The table collects PBE+D3(BJ) results from VASP for the density of states near the Fermi level, mean nearest-neighbour distance and formation energy of 18 crystals that contain zirconium.

| crystal | DOS within 0.2 eV of the Fermi level (states/eV per atom) | mean nearest-neighbour distance (Å) | formation energy (eV/atom) |
|---|---|---|---|
| LaZrBr2 (R3m) | 1.12 | 2.91 | −1.1025 |
| ZrHfSnTe6 (P3m1) | 0.35 | 2.90 | −0.5899 |
| ZrSn2Te3Se3 (P3m1) | 0.35 | 2.80 | −0.5047 |
| Zr3Te4Se2 (P3m1) | 0.29 | 2.80 | −1.0345 |
| ZrHfTe2Se2 (C2/m) | 0.19 | 2.74 | −1.0765 |
| ZrHfAs2Br2 (P2/m) | 0.30 | 2.67 | −0.9160 |
| ZrWTe2Se2 (P2/m) | 0.56 | 2.66 | −0.5667 |
| ZrHfTaSe6 (Cm) | 0.32 | 2.63 | −1.1375 |
| ZrHfTaSe6 (P312) | 0.37 | 2.62 | −1.1346 |
| ZrVTe2Se2 (Pm) | 0.52 | 2.62 | −0.7679 |
| ZrTaSe4 (P2/m) | 0.37 | 2.62 | −1.0493 |
| ZrPtTe2Se2 (Pm) | 0.15 | 2.62 | −0.7206 |
| ZrSeS (R3m) | 0.18 | 2.61 | −1.3435 |
| ZrPt2Se6 (P-3m1) | 0.16 | 2.58 | −0.6973 |
| ZrMoSe4 (Cm) | 0.57 | 2.58 | −0.8486 |
| ZrPtSe3S (P3m1) | 0.16 | 2.56 | −0.9297 |
| ZrTaSnS6 (Cm) | 0.24 | 2.50 | −1.0705 |
| SrZrC2I2 (Cm) | 0.35 | 2.27 | −0.7975 |

Across the table, the mean nearest-neighbour distance does not follow the formation energy in any clear way. Of all crystals listed, ZrSn2Te3Se3 shows the highest formation energy, at −0.5047 eV/atom, while ZrSeS shows the lowest, at −1.3435 eV/atom. The 3 crystals that contain sulfur have a mean formation energy of −1.1146 eV/atom, and the others one of −0.8629 eV/atom.